## Project table of crystals that contain titanium with band gaps

For this entry we calculated the band gaps of 12 crystals that contain titanium, using PBEsol0 as implemented in VASP 6.6.1. The crystal structures were relaxed beforehand with PBE, not with the method used for these values. The mean atomic mass is not a calculated result. It follows directly from the formula.

| crystal | structure | band gap (eV) | mean atomic mass (u) |
|---|---|---|---|
| HfTi2GeO8 | P2/m | 3.98 | 39.6 |
| Li8TiGeO8 | Amm2 | 6.87 | 16.9 |
| TiGeO4 | Cmmm | 3.45 | 30.7 |
| HfTiO4 | Pc | 5.13 | 48.4 |
| Sr2CaTi2O7 | I4mm | 3.99 | 35.3 |
| TiPb3F10 | Pmmm | 4.04 | 61.4 |
| HfTiPb2O6 | Fm-3m | 4.56 | 73.7 |
| BaTiO3 | C222_1 | 4.34 | 46.6 |
| SrTi2PbO6 | I4mm | 3.98 | 48.7 |
| BaSrTi2O6 | R3m | 4.51 | 41.7 |
| SrCaTi2O6 | Cmcm | 4.12 | 31.9 |
| BaTiO3 | cubic perovskite | 3.77 | 46.6 |

No crystal in the table has a band gap above that of Li8TiGeO8 (6.87 eV) or below that of TiGeO4 (3.45 eV). Do not look for a trend between the band gap and the mean atomic mass here, because the table does not show one. Although HfTiPb2O6 and BaSrTi2O6 are close in band gap (4.56 eV and 4.51 eV), they are well apart in mean atomic mass (73.7 u and 41.7 u).